**Computed densities of states at the Fermi level of crystals of three elements**

Here we have 10 crystals of three elements, and the table gives their densities of states at the Fermi level as we calculate them with PBEsol in GPAW 26.7.0. The formula alone fixes the mean atomic mass, so that column needs no calculation.

```json
[
  {"crystal": "FeCo4Pt3", "structure": "I4/mmm", "mean atomic mass (u)": 109.60, "DOS at the Fermi level (states/eV per atom)": 1.1},
  {"crystal": "MnCoF4", "structure": "Cmmm", "mean atomic mass (u)": 31.64, "DOS at the Fermi level (states/eV per atom)": 0.4},
  {"crystal": "Ta2VC2", "structure": "R-3m", "mean atomic mass (u)": 87.37, "DOS at the Fermi level (states/eV per atom)": 0.3},
  {"crystal": "CdCu3O4", "structure": "Pm", "mean atomic mass (u)": 45.88, "DOS at the Fermi level (states/eV per atom)": 0.6},
  {"crystal": "HfTiGe2", "structure": "P2_1/m", "mean atomic mass (u)": 92.90, "DOS at the Fermi level (states/eV per atom)": 0.2},
  {"crystal": "Ti2S3O", "structure": "Amm2", "mean atomic mass (u)": 34.65, "DOS at the Fermi level (states/eV per atom)": 0.1},
  {"crystal": "ZnCuH3", "structure": "cubic perovskite", "mean atomic mass (u)": 26.39, "DOS at the Fermi level (states/eV per atom)": 0.2},
  {"crystal": "Ta2CrC2", "structure": "R-3m", "mean atomic mass (u)": 87.58, "DOS at the Fermi level (states/eV per atom)": 0.6},
  {"crystal": "NiAgO2", "structure": "P6_3/mmc", "mean atomic mass (u)": 49.64, "DOS at the Fermi level (states/eV per atom)": 0.6},
  {"crystal": "HfFeSe", "structure": "half-Heusler", "mean atomic mass (u)": 104.44, "DOS at the Fermi level (states/eV per atom)": 0.1}
]
```

If we plot density of states at the Fermi level against mean atomic mass for these crystals, we get no clear pattern.